Crystals with the half-Heusler structure compared by transverse speed of sound, longitudinal speed of sound and lattice parameter a

What follows is a table of 6 crystals with the half-Heusler structure. For each, the transverse speed of sound, longitudinal speed of sound and lattice parameter a come from calculations with LDA, carried out in SIESTA 5.4.2.

```
crystal  transverse speed of sound (km/s)  longitudinal speed of sound (km/s)  a (Å)
YNiBi                               2.550                                 4.4  6.335
VRuSi                               2.306                                 6.1  5.636
TaFeSb                              2.907                                 5.4  5.853
YPtBi                               2.059                                 3.9  6.615
YPdBi                               2.163                                 4.0  6.581
VFeSb                               3.044                                 6.1  5.696
```

Crystals with a higher longitudinal speed of sound tend to have a higher transverse speed of sound as well. The tendency does not hold everywhere. Compared with TaFeSb, VRuSi has a higher longitudinal speed of sound (6.1 km/s against 5.4 km/s) but a lower transverse speed of sound (2.306 km/s against 2.907 km/s). The transverse speed of sound ranges from 2.059 km/s for YPtBi up to 3.044 km/s for VFeSb.